For 6 crystals that contain tin, the table gives the effective electron mass and band gap as calculated with PBEsol in GPAW.

```
crystal,structure,electron mass (mₑ),band gap (eV)
Cs4TiSnCl12,P4/mmm,3.22,2.315
Li2SnTe3,Imm2,0.25,0.381
HfGeSn2O8,Pmmm,0.25,1.236
SnAsO3,Fm-3m,0.24,0.482
SiGe3Sn2N8,Cm,0.18,1.153
Sn3N4,I-43d,0.09,0.306
```

The band gap ranges from 0.306 eV for Sn3N4 to 2.315 eV for Cs4TiSnCl12. On the whole, the effective electron mass is larger where the band gap is larger. Against this tendency, SiGe3Sn2N8 has a larger band gap than Li2SnTe3 (1.153 eV against 0.381 eV) and still a smaller effective electron mass (0.18 mₑ against 0.25 mₑ).